For 8 crystals of space group P4mm, I calculated the degree of spin polarisation near the Fermi level and net spin moment per atom with PBE as implemented in SIESTA 5.4.2. The results are collected in the following table.

| crystal | degree of spin polarisation (%) | net moment per atom (μB) |
|---|---|---|
| Cd2Co3Ni3C2 | 13 | 0.13 |
| KTi2TaO6 | 70 | 0.16 |
| Zr2HfCrN4 | 16 | 0.37 |
| TiTaCoRu | 30 | 0.39 |
| FeCu3Sb2 | 38 | 0.48 |
| CoNiCuPt | 58 | 0.62 |
| MnAlCoCu | 0 | 1.14 |
| MnCo2Pd | 52 | 1.85 |

In this set, the net spin moment per atom is largest for MnCo2Pd and smallest for Cd2Co3Ni3C2. The net spin moments per atom show no clear dependence on the degrees of spin polarisation near the Fermi level in this table. Calculations of this kind cannot tell whether every crystal listed here can be synthesised, and some are known only as computed structures.